### Crystals that contain germanium, calculated formation energies

VASP calculations with PBEsol provided the formation energies of the 11 crystals that contain germanium in the table. The mean atomic mass is determined by the formula and requires no calculation.

| crystal | structure | formation energy (eV/atom) | mean atomic mass (u) |
|---|---|---|---|
| GeB4 | R-3m | 0.2929 | 23 |
| Ge3P4 | P-43m | 0.0218 | 49 |
| MgGa2AgGe2 | P3m1 | 0.0500 | 69 |
| ZnGeSbP | I2_12_12_1 | −0.0270 | 73 |
| W2Mo2Si5Ge3 | Amm2 | −0.3533 | 76 |
| Cu2GeTe3 | Imm2 | −0.0582 | 97 |
| TiW3Ge8 | Pm | −0.1263 | 98 |
| Ge5Sn7 | Cm | 0.0702 | 100 |
| Ge2BiSb3Te2Se6 | Cm | −0.1505 | 103 |
| NiPtGe | Pmmn | −0.3079 | 109 |
| HfWGeC | R3m | −0.3786 | 112 |

- The table shows a tendency for the formation energy and the mean atomic mass to vary in opposite directions.
- Ge5Sn7 departs from this tendency: its formation energy is higher than that of ZnGeSbP (0.0702 eV/atom against −0.0270 eV/atom), yet its mean atomic mass is higher (100 u against 73 u).
- The 3 crystals that contain tungsten have a mean formation energy of −0.2861 eV/atom, the others a mean of −0.0136 eV/atom.
- The highest and lowest values of the formation energy are those of GeB4 (0.2929 eV/atom) and HfWGeC (−0.3786 eV/atom).

Such results leave open whether every crystal listed can be synthesized. Several are hypothetical structures.